For 11 crystals that contain oxygen, the band gaps were calculated with revPBE, using SIESTA 5.4.2, and are listed in the table. Before these calculations, all structures were relaxed with PBEsol. The mean atomic mass is not a result of the calculations. It follows directly from the formula. Band gaps calculated with revPBE are usually smaller than measured ones.

```
crystal	band gap (eV)	mean atomic mass (u)
Fe3O4 (Fd-3m)	0.00	33.08
ZrO2 (P2_1/c)	3.59	41.07
BaScIO2 (Cmcm)	3.21	68.24
BaHf2SnO6 (P4/mmm)	3.22	70.90
Ba2NbInO6 (P4/mmm)	0.25	57.84
SrLa2Cu2O6 (I4/mmm)	0.00	53.50
La2YScBe4O10 (P1)	4.27	33.76
InHO2 (Pmn2_1)	2.20	36.96
La2TiBiO6 (P4/mmm)	0.00	63.07
Sr2ZrTiO6 (Fm-3m)	2.47	41.03
ZrHf2NbO8 (Pmm2)	0.00	55.76
```

Across these entries, the band gap and the mean atomic mass vary without an evident pattern between them.